# Crystals of space group P4mm that contain ruthenium compared by density of states near the Fermi level, lattice parameter a, Fermi velocity and formation energy

The following table gives calculated density of states near the Fermi level, lattice parameter a, Fermi velocity and formation energy for 8 crystals of space group P4mm that contain ruthenium. The calculations used r2SCAN and were carried out in GPAW.

```
crystal,DOS within 0.2 eV of the Fermi level (states/eV per atom),a (Å),mean Fermi velocity (×10⁵ m/s),formation energy (eV/atom)
TaAlRhRu,0.555,3.008,4.544,-0.718
NbAlRhRu,0.606,3.012,4.270,-0.681
TiAlNiRu,0.332,3.052,4.102,-0.708
TaAlNiRu,0.790,2.998,3.560,-0.474
TiTaCoRu,0.490,3.077,3.529,-0.471
NbAlNiRu,0.831,2.988,3.382,-0.438
TiTaCuRu,0.570,3.064,2.739,-0.283
TiTaAlRu,1.090,2.961,2.571,-0.360
```

The lattice parameter a spans a range from 2.961 Å for TiTaAlRu up to 3.077 Å for TiTaCoRu. Sorting by lattice parameter a and by density of states near the Fermi level gives broadly opposite orders, since crystals with a larger lattice parameter a tend to have a lower density of states near the Fermi level. When NbAlRhRu and TaAlRhRu are compared, the tendency is reversed: NbAlRhRu has the larger lattice parameter a, 3.012 Å against 3.008 Å, yet its density of states near the Fermi level is higher, 0.606 states/eV per atom against 0.555 states/eV per atom. The calculations cover structures regardless of whether they can be made. Some of these crystals exist only on paper.